Table of crystals that contain oxygen with volume per atom and minimum optical phonon frequency

The table lists volume per atom and minimum optical phonon frequency for 8 crystals that contain oxygen. We compute all values with r2SCAN in VASP.

```
crystal   structure  volume per atom (Å³)  min. optical phonon at Γ (cm⁻¹)
GeCO4         F-43m                15.108                           -253.6
MgCd3O4        Pmmm                12.342                             13.7
Sr2HfO4      I4/mmm                15.162                             74.9
MgGaInO4        R3m                11.651                            101.3
Gd2O3         P-3m1                14.206                            104.0
Sr2VO4       I4/mmm                13.130                            127.1
NiPdO2         R-3m                10.584                            147.6
CuO        P4_2/mmc                10.788                            164.6
```

For the volume per atom, Sr2HfO4 leads the table with 15.162 Å³, and NiPdO2 comes last with 10.584 Å³. The minimum optical phonon frequency and the volume per atom tend to move in opposite directions: a higher minimum optical phonon frequency usually comes with a smaller volume per atom. Not every pair follows the pattern. For Gd2O3 and MgCd3O4, the minimum optical phonon frequencies are 104.0 cm⁻¹ and 13.7 cm⁻¹, so Gd2O3 has the higher minimum optical phonon frequency, yet the volumes per atom are 14.206 Å³ and 12.342 Å³, and the volume per atom of Gd2O3 is the larger one. Negative entries in the phonon table stand for imaginary frequencies. An imaginary frequency means that the structure is not stable in this form.